# Band gaps in crystals of space group Pm that contain germanium, calculated values

WC calculations in SIESTA supply the band gaps for the 10 crystals of space group Pm that contain germanium of this table. Before these calculations, the structures had been relaxed with r2SCAN. Mean atomic masses come from the chemical formulas, not from the calculations.

```
crystal        mean atomic mass (u)  band gap (eV)
Si4GeSnN8                      29.7            2.9
Si7Ge                          33.7            0.3
HfSi4GeN8                      34.0            2.8
Si4GePbN8                      36.0            1.8
SiGe2Sn3N8                     45.8            1.0
CoNi3Si2Ge2                    54.6            0.0
Ni2Pt2SiGe3                    94.2            0.0
NiPd3Pt2Si2Ge                  99.7            0.0
NiPd3Pt2SiGe2                 104.6            0.0
NiPd3Pt2Ge3                   109.6            0.0
```

A near match in mean atomic mass (33.7 u for Si7Ge, 34.0 u for HfSi4GeN8) comes with a clear gap in band gap (0.3 eV against 2.8 eV). The band gap mostly falls as the mean atomic mass rises across the table. One exception is Si4GePbN8. It has a higher mean atomic mass than Si7Ge, 36.0 u against 33.7 u, but a larger band gap, 1.8 eV against 0.3 eV. The 4 crystals that contain nitrogen have a mean band gap of 2.1 eV. The others average 0.0 eV.

Band gaps calculated with WC are usually smaller than measured ones. These calculations say nothing about whether every crystal listed can be made, and some are known only on paper.